### Band gap and mean nearest-neighbour distance for a set of crystals that contain oxygen

Below, 11 crystals that contain oxygen are listed together with their band gap and mean nearest-neighbour distance. All values were computed in VASP with rev-vdW-DF2.

```
crystal    structure  band gap (eV)  mean nearest-neighbour distance (Å)
Cd3Sn5O8        Fmm2          0.000                               2.1927
ZnCdPbO3        P4mm          0.000                               2.1692
CuSn7O8           Cm          0.000                               2.1546
ZnCdSnO3        P4mm          0.000                               2.1347
ZnCdGeO3        P4mm          0.000                               2.1107
ScBiO3          P4mm          1.309                               2.0678
MgHfGe2O5       P3m1          0.807                               2.0272
HgWTeO6      P-42_1m          2.364                               1.9033
WSnO5         Pmc2_1          1.298                               1.8683
SiO2           I-42d          5.740                               1.6265
Ge2H2O3          R-3          4.241                               1.6262
```

The mean band gap is 0.000 eV for the 4 crystals that contain cadmium and 2.251 eV for all other crystals in the table. Mean nearest-neighbour distance and band gap are negatively correlated in this set: crystals whose mean nearest-neighbour distance is larger mostly have a smaller band gap. One exception concerns ScBiO3 and MgHfGe2O5. The mean nearest-neighbour distance is larger for ScBiO3 (2.0678 Å) than for MgHfGe2O5 (2.0272 Å), whereas the band gap is larger for ScBiO3 (1.309 eV) than for MgHfGe2O5 (0.807 eV).